**Mean nearest-neighbour distance and density of crystals that contain fluorine**

For 14 crystals that contain fluorine, the mean nearest-neighbour distance and density were calculated with PW91, using VASP. The results are gathered in the table below.

<table>
<tr><th>crystal</th><th>mean nearest-neighbour distance (Å)</th><th>density (g/cm³)</th></tr>
<tr><td>KF (rock salt)</td><td>2.704</td><td>2.4</td></tr>
<tr><td>Li2ZrF6 (P-31m)</td><td>2.040</td><td>3.5</td></tr>
<tr><td>CaF2 (fluorite)</td><td>2.377</td><td>3.1</td></tr>
<tr><td>CaPtF6 (R-3)</td><td>2.005</td><td>4.5</td></tr>
<tr><td>CaMgF4 (P4/mmm)</td><td>2.239</td><td>3.2</td></tr>
<tr><td>GaF3 (R-3c)</td><td>1.921</td><td>4.2</td></tr>
<tr><td>Li2SnF6 (P-31m)</td><td>2.019</td><td>4.0</td></tr>
<tr><td>SrF2 (fluorite)</td><td>2.535</td><td>4.2</td></tr>
<tr><td>CaMg3F8 (Pm-3m)</td><td>2.201</td><td>3.3</td></tr>
<tr><td>Li2F (CdI2 type)</td><td>2.042</td><td>1.5</td></tr>
<tr><td>Ca3MgF8 (Pm-3m)</td><td>2.273</td><td>3.2</td></tr>
<tr><td>ZnPtF6 (R-3)</td><td>1.983</td><td>5.9</td></tr>
<tr><td>MgF2 (fluorite)</td><td>2.155</td><td>3.4</td></tr>
<tr><td>Li2NbF6 (P-31m)</td><td>2.027</td><td>3.6</td></tr>
</table>

- Among the crystals in the table, KF has the largest mean nearest-neighbour distance (2.704 Å), and GaF3 has the smallest mean nearest-neighbour distance (1.921 Å).
- There is a tendency in the table for the mean nearest-neighbour distance to be smaller where the density is higher.
- We should not read too much into this tendency. For SrF2 the density is 4.2 g/cm³ and for Li2F it is 1.5 g/cm³, so SrF2 has the higher density. Its mean nearest-neighbour distance, however, is larger, at 2.535 Å against 2.042 Å.
- A clear trend appears in MgF2 2.155 Å, CaF2 2.377 Å, SrF2 2.535 Å, where only one element changes down a group: the mean nearest-neighbour distance increases from each crystal to the next.